The following 11 crystals that contain palladium were calculated with TPSS in VASP, and the table reports their density of states near the Fermi level and Fermi velocity. All calculations start from structures relaxed with PBEsol. Unlike the other columns, the mean atomic mass is obtained from the formula rather than from the calculations.

```
crystal    structure  DOS within 0.2 eV of the Fermi level (states/eV per atom)  mean atomic mass (u)  mean Fermi velocity (×10⁵ m/s)
CoNi2Pd        P-6m2                                                       1.20                    71                            2.84
PdPt3           Pmmm                                                       1.77                   173                            3.06
NiPd            R-3m                                                       1.33                    83                            3.12
FePd3     Cu3Au type                                                       0.83                    94                            3.22
CoPd         WC type                                                       0.98                    83                            3.45
MnNiPdPt        Pmmm                                                       0.79                   104                            3.66
FeCoNiPd        Pmmm                                                       0.53                    70                            4.44
HfAlPd2      Heusler                                                       0.59                   105                            4.67
LaPd2Si         R-3m                                                       0.53                    95                            5.69
MnPd2Ge      Heusler                                                       0.47                    85                            5.94
Al2CuPd        P-3m1                                                       0.44                    56                            8.57
```

There is a general tendency for the Fermi velocity to decrease as the density of states near the Fermi level increases, with some departures from it. A case that does not fit is the comparison of PdPt3 (density of states near the Fermi level 1.77 states/eV per atom, Fermi velocity 3.06 ×10⁵ m/s) with CoNi2Pd (density of states near the Fermi level 1.20 states/eV per atom, Fermi velocity 2.84 ×10⁵ m/s), where the higher density of states near the Fermi level is accompanied by a higher Fermi velocity. The highest density of states near the Fermi level in the table belongs to PdPt3 (1.77 states/eV per atom), and the lowest to Al2CuPd (0.44 states/eV per atom).